Each row of the table is one of 13 crystals of space group P-3m1. The columns hold birefringence and basal-plane lattice thermal conductivity at 300 K. These were obtained from calculations with PBEsol in VASP 6.6.1.

```json
[
  {"crystal": "MgBe2N2", "birefringence, extraordinary less ordinary index": 0.072, "basal-plane lattice thermal conductivity at 300 K (W/(m K))": 46.91},
  {"crystal": "Ca2MgTe3", "birefringence, extraordinary less ordinary index": 0.007, "basal-plane lattice thermal conductivity at 300 K (W/(m K))": 3.73},
  {"crystal": "Al2GaN3", "birefringence, extraordinary less ordinary index": 0.004, "basal-plane lattice thermal conductivity at 300 K (W/(m K))": 21.17},
  {"crystal": "Sr2CaTe3", "birefringence, extraordinary less ordinary index": 0.004, "basal-plane lattice thermal conductivity at 300 K (W/(m K))": 5.66},
  {"crystal": "Sr2CaSe3", "birefringence, extraordinary less ordinary index": 0.003, "basal-plane lattice thermal conductivity at 300 K (W/(m K))": 7.76},
  {"crystal": "Sr2CaO3", "birefringence, extraordinary less ordinary index": 0.002, "basal-plane lattice thermal conductivity at 300 K (W/(m K))": 7.01},
  {"crystal": "Ba3HfSn2O9", "birefringence, extraordinary less ordinary index": -0.002, "basal-plane lattice thermal conductivity at 300 K (W/(m K))": 5.29},
  {"crystal": "Ba3SeS2", "birefringence, extraordinary less ordinary index": -0.003, "basal-plane lattice thermal conductivity at 300 K (W/(m K))": 3.89},
  {"crystal": "La2Se3", "birefringence, extraordinary less ordinary index": -0.013, "basal-plane lattice thermal conductivity at 300 K (W/(m K))": 1.12},
  {"crystal": "Y2SO2", "birefringence, extraordinary less ordinary index": -0.022, "basal-plane lattice thermal conductivity at 300 K (W/(m K))": 17.30},
  {"crystal": "Y2O3", "birefringence, extraordinary less ordinary index": -0.042, "basal-plane lattice thermal conductivity at 300 K (W/(m K))": 5.82},
  {"crystal": "Mg2ZnS3", "birefringence, extraordinary less ordinary index": -0.045, "basal-plane lattice thermal conductivity at 300 K (W/(m K))": 2.45},
  {"crystal": "Li2SnN2", "birefringence, extraordinary less ordinary index": -0.300, "basal-plane lattice thermal conductivity at 300 K (W/(m K))": 14.06}
]
```

The highest birefringence in the table is that of MgBe2N2, 0.072. The lowest is that of Li2SnN2, -0.300. Knowing the birefringence of a crystal in this table says little about its basal-plane lattice thermal conductivity at 300 K.